Calculated values of mean nearest-neighbour distance, minimum optical phonon frequency, maximum zone-centre phonon frequency without LO shift and formation energy follow for 11 crystals that contain vanadium. Method: PET-OMat-S. Program: UPET 0.3.1.

```
crystal           mean nearest-neighbour distance (Å)  min. optical phonon at Γ (cm⁻¹)  max. phonon at Γ, no LO shift (cm⁻¹)  formation energy (eV/atom)
Ti2V2CN (I-4m2)                                 1.998                            150.2                                   714                      −0.798
Nb4VC2N3 (Cm)                                   2.144                             98.5                                   648                      −0.787
Nb3VWC5 (R3m)                                   2.186                             64.3                                   647                      −0.342
VW2N3 (P-6m2)                                   2.149                             87.0                                   552                      −0.602
HfVRuN3 (P3m1)                                  2.120                            −65.0                                   545                      −0.737
VMoSi2 (Cmmm)                                   2.485                           −132.4                                   404                      −0.163
ZrTaV2Si4 (Pmm2)                                2.535                             48.5                                   404                      −0.326
VPt7Si5Ge3 (Pm)                                 2.470                             38.7                                   386                      −0.543
TiV3Mo8 (P-4m2)                                 2.731                            110.4                                   361                       0.274
Ti2VSi5Ge (I4mm)                                2.628                            117.2                                   320                      −0.329
YV3Mn3Ge6 (P6mm)                                2.570                            104.9                                   309                      −0.396
```

Crystals with a larger mean nearest-neighbour distance mostly have a higher formation energy as well. Ti2VSi5Ge goes against this. Its mean nearest-neighbour distance is larger than that of VMoSi2 (2.628 Å against 2.485 Å), yet its formation energy is lower (−0.329 eV/atom against −0.163 eV/atom). Of the crystals listed, TiV3Mo8 has the highest formation energy (0.274 eV/atom). The lowest belongs to Ti2V2CN (−0.798 eV/atom). Mean formation energy: −0.731 eV/atom for the 4 crystals that contain nitrogen, −0.261 eV/atom for the rest.

Frequencies below zero in the table are imaginary. They show that this form of the structure is not stable.